**Table of mean nearest-neighbour distance and maximum atomic spin moment: crystals of space group Pmmm**

Below are 17 crystals of space group Pmmm. Their mean nearest-neighbour distance and maximum atomic spin moment come from PBEsol calculations run in VASP. The column for mean atomic mass is taken from the formula alone.

| crystal | mean nearest-neighbour distance (Å) | mean atomic mass (u) | max. spin moment of an atom (μB) |
|---|---|---|---|
| CoNiPtRu | 2.56 | 103.44 | 1.3 |
| MnFePdPt | 2.65 | 103.07 | 3.4 |
| ZnFeTe2 | 2.76 | 94.11 | 2.9 |
| Al8Co3Pt5 | 2.54 | 85.50 | 0.8 |
| CdFePb2O4 | 2.10 | 80.83 | 2.8 |
| Cd4Fe4CO | 2.25 | 70.10 | 2.8 |
| FeCu2Mo | 2.42 | 69.72 | 1.9 |
| FeNi2Mo | 2.46 | 67.30 | 2.3 |
| MnNi2Mo | 2.46 | 67.07 | 2.3 |
| HfVIrWO8 | 1.96 | 61.12 | 1.5 |
| Fe2CoNi5 | 2.45 | 58.01 | 2.8 |
| MnFe2Co4Ni5 | 2.45 | 57.99 | 2.7 |
| Fe6Co5Ni | 2.42 | 57.37 | 2.7 |
| Ba2PrCu3O7 | 2.09 | 55.25 | 1.3 |
| Mn3Ga2Co3N2 | 2.00 | 50.91 | 1.2 |
| HfTiNb2O8 | 2.01 | 45.01 | 0.2 |
| SrCaZrCrO6 | 2.09 | 36.69 | 1.9 |

Crystals with a larger mean nearest-neighbour distance mostly have a higher mean atomic mass as well, though not in every case. This does not hold for Fe2CoNi5 against CdFePb2O4. With 2.45 Å its mean nearest-neighbour distance is larger than the 2.10 Å of CdFePb2O4, but its mean atomic mass is lower: 58.01 u compared with 80.83 u. With a mean nearest-neighbour distance of 2.10 Å for CdFePb2O4 and 2.09 Å for SrCaZrCrO6, the two are close in mean nearest-neighbour distance. Their mean atomic masses, 80.83 u and 36.69 u, are not.